**Values of formation energy, degree of spin polarisation near the Fermi level and density in a set of crystals of space group Cm that contain tin**

Below are PBE values of formation energy, degree of spin polarisation near the Fermi level and density for 6 crystals of space group Cm that contain tin, all calculated with the unnamed code.

| crystal | formation energy (eV/atom) | degree of spin polarisation (%) | density (g/cm³) |
|---|---|---|---|
| MnSnBi2O6 | -1.28 | 17.0 | 7.4 |
| FeSnBi2O6 | -1.17 | 76.2 | 7.6 |
| VFe5Ge2Sn2 | -0.04 | 13.1 | 7.8 |
| MnFe5Ge2Sn2 | -0.03 | 5.7 | 8.0 |
| NiSnBi2O6 | -1.12 | 3.3 | 8.0 |
| HfFe5Ge2Sn2 | -0.03 | 26.1 | 8.6 |

A mean formation energy of -0.03 eV/atom holds for the 3 crystals that contain germanium, compared with -1.19 eV/atom for the remaining ones. Crystals with a higher density tend to have a higher formation energy as well. Compared with VFe5Ge2Sn2, NiSnBi2O6 has a higher density (8.0 g/cm³ versus 7.8 g/cm³) and yet a lower formation energy (-1.12 eV/atom versus -0.04 eV/atom).